### Results for crystals of space group P3m1 that contain phosphorus: formation energy, lattice parameter a and density of states near the Fermi level

This table lists the formation energy, lattice parameter a and density of states near the Fermi level of 9 crystals of space group P3m1 that contain phosphorus, as calculated with r2SCAN in GPAW.

| crystal | formation energy (eV/atom) | a (Å) | DOS within 0.2 eV of the Fermi level (states/eV per atom) |
|---|---|---|---|
| AlInSbP | −0.351 | 4.2557 | 0.02 |
| AlIn2SbP2 | −0.313 | 4.2101 | 0.01 |
| Hg2PCl | −0.213 | 4.3272 | 0.14 |
| In3AsPN | −0.112 | 4.0202 | 0.10 |
| RhPbAsP | −0.078 | 3.7105 | 0.42 |
| InBSbP | −0.043 | 3.2018 | 0.29 |
| RuPbAsP | 0.019 | 3.6502 | 0.57 |
| InBP2 | 0.072 | 3.6444 | 0.05 |
| OsPbAsP | 0.144 | 3.7014 | 0.62 |

As a rule, a higher formation energy goes with a smaller lattice parameter a in this table, though not in every case. OsPbAsP and InBSbP go against this tendency. The formation energy of OsPbAsP is higher (0.144 eV/atom against −0.043 eV/atom), but its lattice parameter a is larger (3.7014 Å against 3.2018 Å).